**Table of band gap on the k-point mesh, net spin moment per atom, volume per atom and formation energy for crystals that contain manganese**

For 15 crystals that contain manganese, the band gap on the k-point mesh, net spin moment per atom, volume per atom and formation energy were calculated with PBE+U, using VASP, and the results are collected in the following table. A gap below 0.1 eV counts as zero.

```
crystal	structure	gap on the k-point mesh (eV)	net moment per atom (μB)	volume per atom (Å³)	formation energy (eV/atom)
Cs2Mn6O13	C2/m	0.00	0.86	13.3	-1.75
Na3Mn2FeO6	P-1	1.18	0.00	11.2	-1.94
Cs2MnI6O18	R-3	1.70	0.11	17.9	-1.14
MnNiP2O8	P2_1/m	0.35	0.42	11.2	-2.21
CsLiMnO3	Cmcm	1.18	0.00	16.8	-1.90
Na6V2MnF18	P1	1.92	0.18	14.0	-3.00
MnCoGe2O6	C2/c	1.28	0.80	11.9	-1.96
BaLaMn2O6	P4/mmm	0.00	0.70	12.4	-2.76
Li2Nb2MnO7	I4/mmm	1.44	0.00	12.1	-2.62
MnFeNiO4	Imma	0.25	0.14	10.8	-1.69
K2Na6Mn5O10	Cm	0.00	0.74	15.8	-1.70
MnCrSnO6	P4_2nm	0.56	0.56	10.8	-1.93
Mn2Co3O8	Cmce	0.00	0.54	10.3	-1.43
Li6Mn5SbO12	C2/m	0.17	0.92	10.9	-2.12
Mn5Cr5Ni2O16	Cm	0.00	1.46	11.2	-2.07
```

In this table, the formation energy and the band gap on the k-point mesh show no clear relation. Separating the 3 crystals that contain caesium from the others gives mean formation energies of -1.60 eV/atom and -2.12 eV/atom, respectively.